**Calculated minimum direct gap and effective electron mass of crystals that contain oxygen**

Table entries give the minimum direct gap and effective electron mass for 9 crystals that contain oxygen. These values come from RPBE+D3 calculations carried out in GPAW. The structures were not relaxed at the level used here. They were relaxed beforehand with PBEsol.

| crystal | structure | minimum direct gap (eV) | electron mass (mₑ) |
|---|---|---|---|
| Mg2SiGeO6 | Cc | 3.694 | 0.440 |
| Ca2MgP2H4O10 | P-1 | 6.066 | 0.488 |
| IClO | R-3 | 1.476 | 0.683 |
| SiGeO4 | P2_1 | 4.310 | 0.635 |
| SnO2 | P3_221 | 1.953 | 0.337 |
| MgO | rock salt | 4.784 | 0.346 |
| Si3GeO8 | C2/m | 3.968 | 0.441 |
| SiO2 | P3_221 | 6.351 | 0.508 |
| Si2GeSnO8 | Cmm2 | 2.545 | 0.314 |

No clear trend connects the effective electron mass with the minimum direct gap here.